**Crystals of the CsCl type: lattice parameter a and density of states near the Fermi level**

For 6 crystals of the CsCl type, the lattice parameter a and density of states near the Fermi level were calculated with r2SCAN+D4 using VASP 6.6.1. The results are collected in the following table.

```
crystal	a (Å)	DOS within 0.2 eV of the Fermi level (states/eV per atom)
CaTl	3.85	0.448
LiAg	3.13	0.272
MgAu	3.25	0.266
SrMg	4.18	0.872
CaCd	3.80	0.593
MgAg	3.29	0.273
```

Crystals with a higher density of states near the Fermi level tend to have a larger lattice parameter a as well. LiAg and MgAu run against this tendency. LiAg has the higher density of states near the Fermi level of the two (0.272 states/eV per atom against 0.266 states/eV per atom), yet its lattice parameter a is smaller (3.13 Å against 3.25 Å). The highest density of states near the Fermi level in the table belongs to SrMg, at 0.872 states/eV per atom. The lowest belongs to MgAu, at 0.266 states/eV per atom.